## Lattice parameter a, band gap and density for a set of crystals with the fluorite structure that contain chlorine

The table lists the lattice parameter a, band gap and density of 6 crystals with the fluorite structure that contain chlorine, calculated with rev-vdW-DF2 in VASP. Mean atomic masses are taken from the formulas, not from the calculations.

| crystal | a (Å) | band gap (eV) | density (g/cm³) | mean atomic mass (u) |
|---|---|---|---|---|
| NiCl2 | 6.0424 | 0.000 | 3.9 | 43.2 |
| FeCl2 | 6.1455 | 0.000 | 3.6 | 42.2 |
| SnCl2 | 6.8967 | 2.618 | 3.8 | 63.2 |
| CoCl2 | 6.0430 | 0.611 | 3.9 | 43.3 |
| MnCl2 | 6.2973 | 1.610 | 3.3 | 41.9 |
| HgCl2 | 6.6215 | 0.000 | 6.2 | 90.5 |

HgCl2 has the highest density, 6.2 g/cm³, and MnCl2 the lowest, 3.3 g/cm³. As a rule, where the mean atomic mass is higher, the density is higher too. Against this tendency, SnCl2 has a higher mean atomic mass than NiCl2 (63.2 u against 43.2 u) and yet a lower density (3.8 g/cm³ against 3.9 g/cm³). Density depends only on mean atomic mass and volume per atom: mass in u over volume in Å³, times 1.6605, gives g/cm³.